### Electron affinity, minimum direct gap and ionisation energy across films with (010) faces

The table below covers 10 films with (010) faces. The electron affinity, minimum direct gap and ionisation energy in it were calculated with HSEsol, using VASP 6.6.1. We took the structures as relaxed with PBE and then ran the calculations on them.

```
crystal           crystal structure    film  electron affinity (eV)  minimum direct gap (eV)  ionisation energy (eV)
HfTiO4(010)                  P2_1/m   3.6 Å                    3.60                      5.5                   8.984
MgHf2O5(010)                   Cmcm  10.3 Å                    3.30                      5.1                   8.355
CsPbI3(010)                    Pnma   9.8 Å                    2.91                      3.5                   6.407
Al3InSb2P2(010)                  Cm   8.4 Å                    3.95                      1.9                   5.664
Al2InAs3(010)                  Imm2  12.4 Å                    4.12                      1.9                   5.614
Al5SbAs3P(010)                 Imm2   4.1 Å                    3.49                      2.1                   5.565
BiSb3Te3Se3(010)                 Cm   8.3 Å                    3.98                      1.6                   5.399
Sb2Te2Se(010)                    Cm   8.4 Å                    3.99                      1.6                   5.380
AgBiS(010)                     Pnma   6.6 Å                    4.23                      1.3                   5.300
ScAlGaN3(010)                  Imm2   6.6 Å                    2.14                      3.0                   5.175
```

A crystal with a larger electron affinity here usually has a smaller minimum direct gap, though it isn't a strict rule. If you compare HfTiO4(010) with ScAlGaN3(010), it goes against the trend. HfTiO4(010) has the larger electron affinity (3.60 eV against 2.14 eV), and still its minimum direct gap (5.5 eV) is larger than that of ScAlGaN3(010) (3.0 eV). There is another exception in Al2InAs3(010) and BiSb3Te3Se3(010). Of the two, Al2InAs3(010) has the larger electron affinity, 4.12 eV against 3.98 eV, yet its minimum direct gap is larger than that of BiSb3Te3Se3(010): 1.9 eV compared with 1.6 eV.